**Mean nearest-neighbour distance, elastic constant C44, Young's modulus and elastic constant C12 of crystals that contain titanium**

Given below: mean nearest-neighbour distance, elastic constant C44, Young's modulus and elastic constant C12 of 12 crystals that contain titanium. All values were calculated with EAM, using LAMMPS.

```
crystal             mean nearest-neighbour distance (Å)  C44 (GPa)  Young's modulus (GPa)  C12 (GPa)
TiTaW2 (P4mm)                                     2.778      122.1                    255     163.33
TiMo8 (I4/mmm)                                    2.719      109.3                    293     161.91
TiTaMo2 (Heusler)                                 2.778      100.6                    227     158.65
TiPt (CsCl type)                                  2.787       78.7                     79     167.71
TiPtMo2 (P4_2/mmc)                                2.599       62.3                    210     124.08
TiPt4Mo (F-43m)                                   2.721       60.4                    155     167.78
ZrTiTa12 (R-3)                                    2.834       55.7                    170     135.01
Ti2AlCu (P4/mmm)                                  2.766       45.2                     72      55.15
TiCo2Ag (P-6m2)                                   2.681       43.2                    126     118.53
TiAu8 (I4/mmm)                                    2.891       41.1                     74     119.48
Ti2Al2Cu (R3m)                                    2.775       23.5                     76      71.89
TiAl2Ag (R3m)                                     2.879       20.2                     67      71.13
```

Of all entries, TiMo8 has the highest Young's modulus and TiAl2Ag the lowest: 293 GPa and 67 GPa. Crystals with a higher Young's modulus mostly have a higher elastic constant C44 as well. An exception: the Young's modulus of ZrTiTa12 is higher than that of TiPt (170 GPa against 79 GPa), but its elastic constant C44 is lower (55.7 GPa against 78.7 GPa). Of the crystals, 4 contain molybdenum. Their mean Young's modulus is 221 GPa, against 115 GPa for the others.